Calculated band gaps for 16 crystals of space group Cc. Method r2SCAN, program VASP. Crystal structures were relaxed with PBE before these calculations. Mean atomic mass: taken from the formula, not computed.

| crystal | band gap (eV) | mean atomic mass (u) |
|---|---|---|
| ReMoO5 | 0.00 | 52 |
| InAuSn3 | 0.00 | 134 |
| CoNi2Ru | 0.00 | 69 |
| InHgAsS3 | 1.02 | 81 |
| Cd3Se2S | 1.09 | 88 |
| Ga2Se3 | 1.43 | 75 |
| MgZn2O3 | 1.94 | 34 |
| Na3WN3 | 2.05 | 42 |
| HfSi2N4 | 2.30 | 42 |
| NbAsO5 | 2.36 | 35 |
| Al2Se3 | 2.57 | 58 |
| TiSiN2O | 2.76 | 24 |
| SnSiO4 | 3.38 | 35 |
| GeO2 | 3.99 | 35 |
| HfSiN2O | 4.13 | 50 |
| SiGeO4 | 4.76 | 27 |

Crystals with a higher mean atomic mass mostly have a smaller band gap. HfSiN2O and MgZn2O3 go against the trend. Mean atomic mass: 50 u and 34 u. Band gap: 4.13 eV and 1.94 eV, so the band gap of HfSiN2O is larger. Another exception: the mean atomic mass of Cd3Se2S is higher than that of ReMoO5 (88 u vs. 52 u), yet the band gap of Cd3Se2S is larger (1.09 eV vs. 0.00 eV). Averaged over the 5 crystals that contain silicon, the band gap is 3.47 eV. Over the rest it is 1.50 eV.